A table of ionisation energy and minimum direct gap for films with (11-20) faces

The values in the table are the ionisation energy and minimum direct gap of 10 films with (11-20) faces, each calculated with PBE+D3 in CP2K 2026.2. The structures used here had first been relaxed with PBE.

```
crystal          crystal structure    film  ionisation energy (eV)  minimum direct gap (eV)
Al4AsP3(11-20)                 R3m   3.9 Å                    6.16                      2.3
MgZn3O4(11-20)                P3m1   6.6 Å                    6.00                      1.8
CsGeBr3(11-20)                 R3m  12.0 Å                    5.71                      2.3
InN(11-20)                wurtzite   7.2 Å                    5.38                      0.6
ZnCdTeSe(11-20)                R3m   8.8 Å                    5.35                      1.5
LiGaAsI(11-20)                 R3m  12.4 Å                    5.03                      1.1
InAlSb2(11-20)                 R3m   4.5 Å                    4.96                      1.4
Li3P(11-20)               P6_3/mmc  10.6 Å                    4.29                      1.0
Ca2NF(11-20)                  R-3m   5.3 Å                    2.75                      0.5
K4ZnP2(11-20)                 R-3m  11.3 Å                    2.70                      0.5
```

Although the ionisation energy of InN(11-20) (5.38 eV) was close to that of ZnCdTeSe(11-20) (5.35 eV), their minimum direct gaps differed markedly, at 0.6 eV and 1.5 eV. Where the ionisation energy was higher, the minimum direct gap was usually larger too. Not every pair followed this tendency. InN(11-20) had the higher ionisation energy (5.38 eV against 4.96 eV for InAlSb2(11-20)), yet its minimum direct gap was smaller: 0.6 eV against 1.4 eV.